Band gap, lattice parameter a and formation energy computed for a set of crystals of space group Pmm2 that contain arsenic

The table lists the band gap, lattice parameter a and formation energy of 8 crystals of space group Pmm2 that contain arsenic, calculated with r2SCAN in the unnamed code. The mean atomic mass is given by the composition and needs no calculation.

```
crystal     band gap (eV)  a (Å)  formation energy (eV/atom)  mean atomic mass (u)
Al2B4AsP5           0.282   3.40                     -0.2952                  27.2
B2SbAs              0.787   3.55                      0.1651                  54.6
InBAsP              0.000   3.63                      0.0428                  57.9
Al2SbAs             1.306   4.20                     -0.4155                  62.7
Ga2SbAs             0.350   4.18                     -0.3105                  84.0
TaGaCd2As4          0.194   4.12                     -0.1458                  96.9
In6Sb3AsP2          0.000   4.43                     -0.2664                  99.3
In2SbAs             0.000   4.48                     -0.2944                 106.6
```

Of all entries, In2SbAs has the largest lattice parameter a (4.48 Å) and Al2B4AsP5 the smallest lattice parameter a (3.40 Å). The mean atomic mass and the lattice parameter a tend to rise together across the table. The tendency does not hold for TaGaCd2As4 and Al2SbAs. Although TaGaCd2As4 has a higher mean atomic mass, 96.9 u against 62.7 u, its lattice parameter a of 4.12 Å is smaller than the 4.20 Å of Al2SbAs. Moving one element down its group gives no consistent change in the lattice parameter a: B2SbAs 3.55 Å, Al2SbAs 4.20 Å, Ga2SbAs 4.18 Å, In2SbAs 4.48 Å.